The table lists 11 films with (11-20) faces that contain sulfur with their surface energy, minimum direct gap and electron affinity. I calculated all values with LDA in SIESTA.

| crystal | crystal structure | film | surface energy (J/m²) | minimum direct gap (eV) | electron affinity (eV) |
|---|---|---|---|---|---|
| In2SiS(11-20) | R3m | 8.5 Å | 0.5 | 0.393 | 4.506 |
| Ge2TeS(11-20) | R3m | 6.0 Å | 0.6 | 0.611 | 4.332 |
| CdHgSeS(11-20) | P3m1 | 6.4 Å | 0.4 | 1.682 | 4.118 |
| CdHgS2(11-20) | R3m | 4.1 Å | 0.5 | 1.849 | 3.890 |
| Zn2SeS(11-20) | P3m1 | 7.8 Å | 0.6 | 2.642 | 3.671 |
| MgCdS2(11-20) | P3m1 | 4.0 Å | 0.6 | 3.110 | 3.502 |
| Mg4Se3S(11-20) | R3m | 8.2 Å | 0.6 | 2.940 | 3.495 |
| MgCdTeS(11-20) | R3m | 4.3 Å | 0.4 | 2.690 | 3.399 |
| MgZnSeS(11-20) | P3m1 | 4.0 Å | 0.5 | 3.349 | 3.173 |
| NaAlSeS(11-20) | R3m | 16.2 Å | 0.7 | 1.930 | 3.086 |
| Li2S(11-20) | P6_3/mmc | 7.8 Å | 0.7 | 3.264 | 1.821 |

Of all entries, In2SiS(11-20) shows the largest electron affinity, 4.506 eV. At the other end is Li2S(11-20), with 1.821 eV. Crystals with a larger electron affinity mostly have a smaller minimum direct gap, though not in every case. MgCdS2(11-20) and NaAlSeS(11-20) do not fit the tendency. With 3.502 eV against 3.086 eV, MgCdS2(11-20) has the larger electron affinity, while its minimum direct gap of 3.110 eV is larger than the 1.930 eV of NaAlSeS(11-20).